For 7 crystals that contain oxygen, the minimum direct gaps were calculated with mTASK using VASP, and the values are given below. The crystal structures had been relaxed with PBEsol before these calculations were made. It should be kept in mind that the mean atomic mass is given by the formula alone.

| crystal | mean atomic mass (u) | minimum direct gap (eV) |
|---|---|---|
| TiZnO3 (R-3) | 32 | 4.182 |
| LiNbO3 (C2/m) | 30 | 4.274 |
| HfTiO4 (P2_1/m) | 48 | 4.785 |
| HfSnO4 (P2_1/m) | 60 | 4.851 |
| LaNbO4 (C2/c) | 49 | 5.111 |
| HfZnO3 (R-3) | 58 | 6.083 |
| ZrHfO4 (P2_1/m) | 56 | 6.101 |

Of all entries, ZrHfO4 has the largest minimum direct gap, at 6.101 eV, while TiZnO3 has the smallest, at 4.182 eV. Where the mean atomic mass is higher, the minimum direct gap is mostly larger too. Against the trend, a higher mean atomic mass is found for HfSnO4 than for ZrHfO4 (60 u and 56 u), whereas the minimum direct gap of HfSnO4 is smaller: 4.851 eV, compared with 6.101 eV. The mean minimum direct gap is 5.455 eV for the 4 crystals that contain hafnium and 4.522 eV for all others.